Crystals of space group I-42m: band gap, lattice parameter a and formation energy

For 14 crystals of space group I-42m, the following table gives the band gap, lattice parameter a and formation energy as calculated with rev-vdW-DF2 in VASP.

```
crystal     band gap (eV)  a (Å)  formation energy (eV/atom)
Cu2HgSnTe4          0.000  6.285                       −0.10
Li2AlGaI8           0.000  6.225                       −0.88
CdCu2GeTe4          0.000  6.207                       −0.13
Cu2HgPbTe4          0.000  6.309                       −0.05
CdAg2GeTe4          0.000  6.387                       −0.10
ZnCu2GeS4           0.278  5.317                       −0.55
TiZnCu2S4           0.582  5.369                       −0.85
SiGe3S8             0.932  4.900                       −0.48
Si3GeS8             1.115  4.808                       −0.63
WSi2GeO8            1.202  4.444                       −2.00
Cu2WS4              1.439  5.417                       −0.53
ZnGa2S4             1.874  5.193                       −0.84
Si3GeO8             3.658  4.093                       −2.43
AlPO4               4.646  5.455                       −2.46
```

The formation energy and the band gap mostly pull in opposite directions here: a higher formation energy usually comes with a smaller band gap. SiGe3S8 goes against this: its formation energy is higher than that of Li2AlGaI8 (−0.48 eV/atom against −0.88 eV/atom), yet its band gap is larger (0.932 eV against 0.000 eV). The mean band gap is 3.169 eV among the 3 crystals that contain oxygen, compared with 0.565 eV among the rest.